## Table: density, elastic constant C12 and volume per atom for crystals of space group P-4m2

All values below come from PET-MAD-S 1.6 calculations in UPET and give the density, elastic constant C12 and volume per atom of 8 crystals of space group P-4m2.

```
crystal,density (g/cm³),C12 (GPa),volume per atom (Å³)
LuSbN2F2,7.89,122.13,12.72
Ti2CuAuSi4,6.75,115.95,14.41
Hf2CuAuSi4,9.54,99.32,15.87
Zr2CuAuSi4,7.06,85.73,16.34
La2InAgSb4,7.29,40.85,28.11
Cd2PbP2,7.04,39.23,23.30
Mg2PbP2,4.76,38.35,22.19
Zn6Te5S,5.46,21.27,26.90
```

Across the table, elastic constants C12 and volumes per atom mostly move in opposite directions. Not every pair follows the rule. The elastic constant C12 of La2InAgSb4 is higher than that of Mg2PbP2, 40.85 GPa against 38.35 GPa, yet its volume per atom, 28.11 Å³, is larger than that of Mg2PbP2, 22.19 Å³. At the top in elastic constant C12 stands LuSbN2F2 with 122.13 GPa, at the bottom Zn6Te5S with 21.27 GPa. Going down the group, the elastic constant C12 does not change in one direction: Ti2CuAuSi4 115.95 GPa, Zr2CuAuSi4 85.73 GPa, Hf2CuAuSi4 99.32 GPa.